Below are 11 crystals of space group Pnma with their maximum atomic spin moments, calculated with PBE using SIESTA 5.4.2. Relaxation of the structures was done separately, with PBEsol. The mean atomic mass is set by the formula alone, not by the calculations.

| crystal | max. spin moment of an atom (μB) | mean atomic mass (u) |
|---|---|---|
| LiMnPO4 | 4.556 | 22 |
| MnPd2 | 3.777 | 89 |
| MnInO3 | 3.677 | 44 |
| MnRhSi | 3.368 | 62 |
| MnCoSi | 2.903 | 47 |
| MnB | 1.898 | 33 |
| YVO3 | 1.735 | 38 |
| SrRuO3 | 1.319 | 47 |
| FeB | 1.201 | 33 |
| CaRuO3 | 1.125 | 38 |
| SrNiO2 | 1.105 | 45 |

LiMnPO4 has the largest maximum atomic spin moment in the table, at 4.556 μB. SrNiO2 has the smallest maximum atomic spin moment, at 1.105 μB. The mean atomic mass and the maximum atomic spin moment show no clear relation in this table. The mean maximum atomic spin moment is 3.363 μB among the 6 crystals that contain manganese and 1.297 μB among the others.